We calculated the maximum zone-centre phonon frequency without LO shift, Young's modulus and density for 18 crystals of space group Pmm2 using PET-OMAD-S in UPET, and the results are gathered in the table. The mean atomic mass column is derived from the formula and is not a computed property.

| crystal | max. phonon at Γ, no LO shift (cm⁻¹) | mean atomic mass (u) | Young's modulus (GPa) | density (g/cm³) |
|---|---|---|---|---|
| GeSn2Pb5 | 187.4 | 168 | 30.87 | 7.5 |
| Sr3SbP | 230.4 | 83 | 32.76 | 3.5 |
| GaBiSbP | 295.2 | 108 | 37.76 | 6.6 |
| Zn3Ag3Sn2 | 188.0 | 95 | 37.92 | 8.6 |
| Ag3Au3Sn2 | 175.7 | 144 | 39.45 | 12.7 |
| CdAg5Ge2 | 175.1 | 100 | 45.69 | 9.6 |
| ZnCdTeSe | 185.8 | 96 | 48.96 | 5.7 |
| Mg3SbP | 321.0 | 45 | 56.32 | 3.0 |
| Al2InBSb4 | 510.6 | 83 | 69.39 | 5.1 |
| ZnAg6Sn | 174.5 | 104 | 73.76 | 10.1 |
| In2Cd3Pt3 | 182.8 | 144 | 75.48 | 13.4 |
| Al4SbAs2N | 443.6 | 49 | 83.25 | 4.1 |
| AlGa3Sb2P2 | 388.7 | 68 | 86.54 | 4.7 |
| GaCu6Ge | 242.2 | 65 | 124.46 | 9.0 |
| AlCu6Ge | 298.9 | 60 | 134.20 | 8.3 |
| Ta3VSi4 | 413.7 | 88 | 179.79 | 9.8 |
| Ti3NbSi2Ge2 | 412.0 | 55 | 187.45 | 5.9 |
| Ta3VW2N6 | 634.2 | 87 | 492.23 | 14.3 |

Looking down the table, you will see that a lower maximum zone-centre phonon frequency without LO shift mostly comes with a higher mean atomic mass, although not in every case. Compare Ta3VW2N6 with Mg3SbP. The mean atomic mass is 87 u for Ta3VW2N6 and 45 u for Mg3SbP, so Ta3VW2N6 has the higher mean atomic mass. Even so, its maximum zone-centre phonon frequency without LO shift is higher: 634.2 cm⁻¹ against 321.0 cm⁻¹. A further case is Ta3VSi4 compared with GaCu6Ge: Ta3VSi4 has a higher mean atomic mass, 88 u against 65 u, but a maximum zone-centre phonon frequency without LO shift that is higher, 413.7 cm⁻¹ against 242.2 cm⁻¹.